Here are 9 crystals of four elements with their maximum zone-centre phonon frequency without LO shift, minimum optical phonon frequency and minimum direct gap. None of these numbers were measured. They come from LDA calculations run in VASP.

| crystal | structure | max. phonon at Γ, no LO shift (cm⁻¹) | min. optical phonon at Γ (cm⁻¹) | minimum direct gap (eV) |
|---|---|---|---|---|
| YScAlN3 | Imm2 | 617.21 | -224 | 0.92 |
| RbKPb2O3 | R-3m | 668.73 | -134 | 1.37 |
| TiSnPb2O6 | I4/m | 785.88 | -75 | 2.31 |
| Cs2SnPbI6 | Pmc2_1 | 134.66 | 20 | 2.06 |
| ZnCdHgTe3 | Imm2 | 177.60 | 27 | 0.22 |
| La2AlGaO6 | R-3 | 755.74 | 29 | 4.30 |
| MgCd2HgSe4 | I-42m | 290.43 | 34 | 0.57 |
| BaCdPF | P4/nmm | 300.02 | 63 | 0.97 |
| Ba2TiSnO6 | Fm-3m | 765.43 | 129 | 3.16 |

At the top for minimum direct gap stands La2AlGaO6, with 4.30 eV. At the bottom stands ZnCdHgTe3, with 0.22 eV. Sort the crystals by minimum direct gap, and the maximum zone-centre phonon frequency without LO shift mostly climbs along with it. Not every crystal fits. Cs2SnPbI6 has a larger minimum direct gap than YScAlN3, 2.06 eV against 0.92 eV. Yet its maximum zone-centre phonon frequency without LO shift is lower, 134.66 cm⁻¹ against 617.21 cm⁻¹. The table lists phonon frequencies. Negative values are a common way to write imaginary frequencies. Where they appear, the structure is unstable in this form.